**Crystals of two elements: density of states near the Fermi level and Fermi velocity**

For 12 crystals of two elements, density of states near the Fermi level and Fermi velocity were computed at the LDA level with FLEUR, as listed below. The calculations used structures previously relaxed with PBEsol. Unlike the other columns, mean atomic mass follows directly from the formula.

| crystal | structure | DOS within 0.2 eV of the Fermi level (states/eV per atom) | mean Fermi velocity (×10⁵ m/s) | mean atomic mass (u) |
|---|---|---|---|---|
| Si3C | P3m1 | 0.3 | 5.51 | 24.1 |
| NbAl2 | I4/mmm | 0.7 | 4.38 | 49.0 |
| MoP | NiAs type | 0.8 | 4.84 | 63.5 |
| MgIn | CsCl type | 0.4 | 14.63 | 69.6 |
| CoMo | Pmma | 0.9 | 3.91 | 77.4 |
| CuRu | WC type | 1.2 | 3.68 | 82.3 |
| HfN | rock salt | 0.3 | 10.99 | 96.2 |
| Ga3Au | Fm-3m | 0.3 | 11.16 | 101.5 |
| Ag3Pd | P-6m2 | 0.4 | 8.74 | 107.5 |
| SnSb | WC type | 0.5 | 11.79 | 120.2 |
| CuIr | P4/mmm | 1.5 | 3.47 | 127.9 |
| Au3Pd | Cu3Au type | 0.4 | 8.83 | 174.3 |

MgIn has the highest Fermi velocity in the table, 14.63 ×10⁵ m/s, and CuIr the lowest, 3.47 ×10⁵ m/s. A higher density of states near the Fermi level tends to go with a lower Fermi velocity in this set. Compare SnSb with Si3C: density of states near the Fermi level 0.5 states/eV per atom and 0.3 states/eV per atom, Fermi velocity 11.79 ×10⁵ m/s and 5.51 ×10⁵ m/s. Here the higher density of states near the Fermi level comes with the higher Fermi velocity.